Calculations with PET-OMat-S in UPET gave the transverse speed of sound and elastic constant C12 of the 8 crystals that contain lithium in this table.

\begin{tabular}{lrrr}
\hline
crystal & structure & transverse speed of sound (km/s) & C12 (GPa) \\
\hline
LiPbBO4 & I-4 & 2.45 & 45.3 \\
Li2MnCoAs2 & P-4m2 & 2.56 & 44.0 \\
NaLiTaNbS6 & R3 & 2.00 & 33.0 \\
Li2TlPb & Heusler & 1.35 & 21.9 \\
Cs2KLiCl4 & P4mm & 1.22 & 14.3 \\
LiAu2 & CdI2 type & 1.13 & 103.6 \\
BaLiTiH6 & F-43m & 2.50 & 23.1 \\
LiCu4S4 & P-3m1 & 1.89 & 70.2 \\
\hline
\end{tabular}

At 2.56 km/s, the transverse speed of sound of Li2MnCoAs2 is the highest. At 1.13 km/s, that of LiAu2 is the lowest. No clear link between transverse speed of sound and elastic constant C12 appears in these data.